Below are 8 crystals of three elements with their minimum direct gap and elastic constant C44. Each value was computed in GPAW at the PBEsol+D3 level.

```
crystal          structure  minimum direct gap (eV)  C44 (GPa)
CsNa2Bi            Heusler                    0.214        8.5
CsGeBr3   cubic perovskite                    0.250       13.2
Al3Sb2As              P3m1                    0.487       27.6
Cd3Te2Se             I-4m2                    0.579       19.5
CsNa2Sb            Heusler                    0.912        8.3
Zn3Te2Se             I-4m2                    1.149       34.4
CsZnCl3   cubic perovskite                    1.679       27.6
Al3AsP2               P3m1                    2.388       37.7
```

In most cases, where the elastic constant C44 is higher, the minimum direct gap is larger. Not all pairs follow the trend. CsGeBr3 has a higher elastic constant C44 than CsNa2Sb (13.2 GPa vs. 8.3 GPa). Its minimum direct gap is smaller, though: 0.250 eV vs. 0.912 eV. Top of the range in elastic constant C44: Al3AsP2, 37.7 GPa. Bottom: CsNa2Sb, 8.3 GPa. Among the 4 crystals that contain caesium, the mean elastic constant C44 is 14.4 GPa. Among the others it is 29.8 GPa.